Minimum direct gaps of crystals of two elements

Here we have 13 crystals of two elements, and the table gives their minimum direct gaps as we calculate them with HSE06+D3(BJ) in VASP 6.6.1. Before these calculations, we relax the crystal structures with a different method, PBE+D3(BJ). The formula alone fixes the mean atomic mass, so that column needs no calculation.

```
crystal           mean atomic mass (u)  minimum direct gap (eV)
InSe (C2/m)                      96.90                      1.7
BiI3 (R-3)                      147.42                      3.0
CdCl2 (R-3m)                     61.10                      5.1
GaSe (P6_3/mmc)                  74.35                      1.7
Bi2Te3 (R-3m)                   160.15                      0.6
As2Se3 (R-3m)                    77.35                      0.5
CdI2 (P-3m1)                    122.07                      3.3
AsI3 (P-31m)                    113.91                      2.5
PbO (Pbcm)                      111.60                      3.2
InTe (P-6m2)                    121.21                      0.8
MgI2 (CdI2 type)                 92.70                      4.8
InSe (R3m)                       96.90                      1.1
CdI2 (R3m)                      122.07                      3.4
```

CdCl2 has the largest minimum direct gap in the table, 5.1 eV, and As2Se3 has the smallest, 0.5 eV. In this table, mean atomic mass and minimum direct gap don't track each other in any clear way. For CdI2 (P-3m1) we find a mean atomic mass of 122.07 u and a minimum direct gap of 3.3 eV. For InTe the mean atomic mass is about the same, 121.21 u, but the minimum direct gap is clearly different, 0.8 eV.